### Calculated minimum direct gaps of crystals of three elements

Using GPAW 26.7.0 and PBE, we calculated the minimum direct gaps for 14 crystals of three elements, and the table shows the results. The structures themselves were not relaxed in these calculations. That step had been done earlier with LDA. Mean atomic masses need no calculations of this kind, since the formula fixes them.

```
crystal   structure  mean atomic mass (u)  minimum direct gap (eV)
HfSnO4         Cmmm                 60.20                      2.4
Zn8SeS7        P3m1                 51.65                      1.8
CaLi6Cl8      Fm-3m                 24.35                      6.2
Cd2TeSe        P3m1                107.85                      0.3
Lu2Si3O9   P6_3/mcm                 41.30                      4.8
Si5GeN8          Pm                 23.22                      4.4
ScAlN2           Cm                 24.99                      2.4
AlB5N6           Cm                 13.76                      5.5
InCuO2     P6_3/mmc                 52.59                      0.9
KNO3           Pnma                 20.22                      2.9
Hf3SnO8        P3m1                 65.18                      4.1
CuSbBr4        P2/m                 84.15                      0.9
MgSnO3          R-3                 38.20                      3.3
YTaO4         P-4m2                 55.64                      2.9
```

There is a clear tendency here for a higher mean atomic mass to come with a smaller minimum direct gap. The trend does not hold for Lu2Si3O9 and KNO3. With 41.30 u against 20.22 u, Lu2Si3O9 is the one whose mean atomic mass is higher, but its minimum direct gap is larger (4.8 eV against 2.9 eV).